**Table of computed band gaps for crystals of space group Pmc2_1**

This table gives calculated values of the band gaps for 8 crystals of space group Pmc2_1. The calculations used PBE and were carried out in SIESTA 5.4.2. The mean atomic mass follows from the formula of each compound and is included for reference, not as a calculated result.

\begin{tabular}{lrr}
\hline
crystal & mean atomic mass (u) & band gap (eV) \\
\hline
TaGaO4 & 52.4 & 2.9 \\
BiSbS3 & 85.4 & 1.2 \\
BiSbSe3 & 113.5 & 0.8 \\
ZnCdO2 & 52.4 & 0.2 \\
YScCoNi & 62.9 & 0.0 \\
PtIrGe2 & 133.1 & 0.0 \\
ZrTaSi2 & 82.1 & 0.0 \\
ZrVSi2 & 49.6 & 0.0 \\
\hline
\end{tabular}

The values given here reveal no systematic dependence of the mean atomic mass on the band gap.